A table of distance to the site's neighbours and substitution energy for gallium-doped crystals

This table lists the distance to the site's neighbours and substitution energy of 18 gallium-doped crystals. The values were calculated with PET-MAD-S 1.6 in UPET 0.3.1.

| crystal | crystal structure | defect | mean distance to neighbours (Å) | substitution energy (eV) |
|---|---|---|---|---|
| AlN | rock salt | Ga-doped, cell of 32 atoms | 2.07 | 2.64 |
| CoPtSi2 | Pmn2_1 | Ga-doped, cell of 32 atoms | 2.58 | 2.46 |
| WSiC2 | P3m1 | Ga-doped, cell of 32 atoms | 1.99 | 1.47 |
| SiGeO4 | P-42_1m | Ga-doped, cell of 24 atoms | 1.93 | 1.36 |
| Li2Sn5 | P4/mbm | Ga-doped, cell of 28 atoms | 3.15 | 1.31 |
| TaSiC2 | P3m1 | Ga-doped, cell of 48 atoms | 2.04 | 0.97 |
| Ti5Si3 | P6_3/mcm | Ga-doped, cell of 32 atoms | 2.75 | 0.85 |
| AlAu4 | R-3m | Ga-doped, cell of 35 atoms | 2.84 | 0.56 |
| MgZnO2 | C2/m | Ga-doped, cell of 36 atoms | 2.04 | 0.52 |
| Cd | hcp | Ga-doped, cell of 36 atoms | 3.15 | 0.43 |
| Ni3IrSi4 | Pm | Ga-doped, cell of 32 atoms | 2.51 | 0.31 |
| ZnAl4Pd | I422 | Ga-doped, cell of 24 atoms | 2.64 | 0.13 |
| Li2CdAu | Heusler | Ga-doped, cell of 32 atoms | 2.67 | 0.06 |
| YAl2Ge2 | P-3m1 | Ga-doped, cell of 30 atoms | 2.52 | -0.07 |
| Zn4HgTe5 | I-4 | Ga-doped, cell of 40 atoms | 2.68 | -0.25 |
| Ni2CuSn | Amm2 | Ga-doped, cell of 32 atoms | 2.58 | -0.43 |
| MgCdHgS3 | P3m1 | Ga-doped, cell of 24 atoms | 2.33 | -1.04 |
| Cd5HgO6 | C2/m | Ga-doped, cell of 36 atoms | 2.07 | -1.59 |

I could not find a clear trend between the distance to the site's neighbours and the substitution energy in this table.

The defect energies assume exchange of atoms with the pure elements. The defects themselves are neutral.